### Computed ionisation energy, band gap and electron affinity for sheets that contain tungsten

All values in the table were calculated with HSEsol in VASP 6.6.1 and give the ionisation energy, band gap and electron affinity of 8 sheets that contain tungsten. Structural relaxation was carried out beforehand with PBEsol.

| crystal | ionisation energy (eV) | band gap (eV) | electron affinity (eV) |
|---|---|---|---|
| W3MoS8 | 6.2 | 2.4 | 3.81 |
| WS2 | 6.1 | 2.5 | 3.65 |
| WO2 | 7.1 | 2.1 | 5.01 |
| W3MoTe8 | 5.1 | 1.6 | 3.48 |
| W2MoTe6 | 5.1 | 1.7 | 3.49 |
| W3MoSe8 | 5.6 | 2.1 | 3.52 |
| W3MoO8 | 7.1 | 1.9 | 5.22 |
| W3Te2S4 | 5.5 | 2.1 | 3.39 |

Of all entries, W3MoO8 has the largest electron affinity and W3Te2S4 the smallest electron affinity, with 5.22 eV and 3.39 eV. A larger electron affinity mostly goes with a higher ionisation energy.

Compared with W3Te2S4, W2MoTe6 has the larger electron affinity (3.49 eV against 3.39 eV), yet its ionisation energy is lower, at 5.1 eV against 5.5 eV. For the 3 crystals that contain tellurium, the mean electron affinity is 3.45 eV, compared with 4.24 eV for the rest.